For 13 crystals that contain carbon, I give the Young's modulus, elastic constant C11 and elastic constant C12 below. These are calculated values, obtained with PBEsol as implemented in the unnamed code.

| crystal | structure | Young's modulus (GPa) | C11 (GPa) | C12 (GPa) |
|---|---|---|---|---|
| TiZnCo6C2 | P4/mmm | 308 | 486.9 | 144.75 |
| WMoGeC | P3m1 | 407 | 431.8 | 173.60 |
| HfRuWC | P-6m2 | 314 | 434.9 | 170.46 |
| Ta3Al4C6 | R-3m | 366 | 438.2 | 150.05 |
| TaC | zinc blende | 225 | 337.7 | 187.43 |
| Ti3Mo3P4C2 | P-3m1 | 315 | 346.7 | 101.93 |
| Zr2HfC | P6_3/mmc | 193 | 270.2 | 79.37 |
| Nb2Si2CN | P4mm | 341 | 410.6 | 171.95 |
| Mg3InC | Pm-3m | 104 | 120.5 | 37.63 |
| Mn2FeAs6C6 | P-31m | 15 | 43.0 | 27.47 |
| HfMoPC | P3m1 | 315 | 355.7 | 133.11 |
| Y6Al2C | Fm-3m | 110 | 116.0 | 36.33 |
| Ti3GaC2 | P6_3/mmc | 322 | 380.2 | 87.52 |

Crystals with a higher Young's modulus mostly have a higher elastic constant C11 as well, though not in every case. I note an exception in Nb2Si2CN and TiZnCo6C2. The Young's modulus is 341 GPa for Nb2Si2CN and 308 GPa for TiZnCo6C2, and the elastic constant C11 is 410.6 GPa and 486.9 GPa, so the elastic constant C11 of Nb2Si2CN is lower. I find another exception in Ti3GaC2 and HfRuWC: Ti3GaC2 has the higher Young's modulus of the two (322 GPa versus 314 GPa) and still shows a lower elastic constant C11 (380.2 GPa versus 434.9 GPa). The highest elastic constant C11 in the table belongs to TiZnCo6C2, at 486.9 GPa, and the lowest to Mn2FeAs6C6, at 43.0 GPa.